### Computed mean nearest-neighbour distance, work function, surface energy and density of states near the Fermi level for a set of films that contain titanium

Listed below are the mean nearest-neighbour distance, work function, surface energy and density of states near the Fermi level of 12 films that contain titanium, each of them calculated at the PBEsol level with VASP.

```
crystal          crystal structure    film  mean nearest-neighbour distance (Å)  work function (eV)  surface energy (J/m²)  DOS within 0.2 eV of the Fermi level (states/eV per atom)
TiMo(010)                     Cmmm   9.2 Å                                2.642               4.718                    2.4                                                        1.1
TiTaCo2Si2(100)             Pmn2_1   7.3 Å                                2.328               4.607                    3.2                                                        1.1
TiCoSi(10-10)                P-62m  20.6 Å                                2.386               3.976                    3.1                                                        0.8
TiNbAlC(11-20)               P-3m1   4.6 Å                                2.228               3.756                    2.8                                                        0.7
Ti8CN3(100)                   Cmmm   3.5 Å                                2.009               3.670                    2.6                                                        1.0
Ti2CN(110)                  P4/mmm  10.6 Å                                2.058               3.503                    1.7                                                        0.3
TiNbCN(110)                 P4/mmm   8.7 Å                                2.076               3.399                    1.6                                                        0.4
Ti3O5(001)                    Cmcm   9.9 Å                                1.887               3.220                    1.1                                                        0.5
Ti2Ni(111)            antifluorite  10.0 Å                                2.479               3.007                    1.6                                                        1.7
TiN(001)                 rock salt  14.7 Å                                2.066               2.930                    1.5                                                        0.4
ZrTi2N3(110)                I4/mmm   8.7 Å                                2.056               2.523                    1.4                                                        0.5
ZrHfTi2N4(100)              I4/mmm   6.6 Å                                2.118               2.513                    1.5                                                        0.4
```

The highest surface energy in the table is found for TiTaCo2Si2(100), namely 3.2 J/m², and the lowest for Ti3O5(001), namely 1.1 J/m². The work function and the surface energy broadly move together in this set, so that crystals with a larger work function mostly show a higher surface energy as well. An exception can be seen in Ti3O5(001) compared with ZrHfTi2N4(100), since Ti3O5(001) has a larger work function (3.220 eV as opposed to 2.513 eV) but a lower surface energy (1.1 J/m² as opposed to 1.5 J/m²). Taken as a group, the 6 crystals that contain nitrogen show a mean surface energy of 1.7 J/m², compared with 2.4 J/m² for the others.